## Crystals that contain magnesium: minimum direct gap, mean nearest-neighbour distance, elastic constant C33 and density

The following values of minimum direct gap, mean nearest-neighbour distance, elastic constant C33 and density were calculated for 11 crystals that contain magnesium with r2SCAN, using the unnamed plane-wave code.

```
crystal    structure  minimum direct gap (eV)  mean nearest-neighbour distance (Å)  C33 (GPa)  density (g/cm³)
MgHfN2          P3m1                     3.69                               2.0750      375.8            7.713
MgBe3O4         P3m1                     5.59                               1.6529      429.2            2.970
Mg2Cd3Se5      I-4m2                     1.80                               2.6078       61.2            4.666
MgTe             R3m                     3.14                               2.7992       62.3            3.731
MgCdO2          P3m1                     1.28                               2.0226      198.0            5.002
Mg2GeO4        P-3m1                     4.30                               1.8484      343.4            4.001
MgHgTe2          R3m                     0.61                               2.8128       61.5            5.757
MgTiN2          P3m1                     2.10                               2.0214      423.1            3.819
MgZn2O3       P6_3mc                     1.88                               1.9706      195.8            4.758
NaMgP         P4/nmm                     2.30                               2.6931       76.2            2.037
MgCdTe2        P-4m2                     2.00                               2.8089       48.9            4.716
```

At 429.2 GPa, the elastic constant C33 of MgBe3O4 is the highest in the set. That of MgCdTe2, 48.9 GPa, is the lowest. In most cases, a higher elastic constant C33 goes with a smaller mean nearest-neighbour distance.

The tendency does not hold for MgHfN2 and MgZn2O3. The elastic constant C33 of MgHfN2 is higher, 375.8 GPa against 195.8 GPa, but its mean nearest-neighbour distance, 2.0750 Å, is larger than that of MgZn2O3, 1.9706 Å. Likewise, MgTe has a higher elastic constant C33 than Mg2Cd3Se5 (62.3 GPa and 61.2 GPa, respectively), while the mean nearest-neighbour distance of MgTe (2.7992 Å) is larger than that of Mg2Cd3Se5 (2.6078 Å). The 3 crystals that contain tellurium have a mean elastic constant C33 of 57.6 GPa, the others one of 262.8 GPa.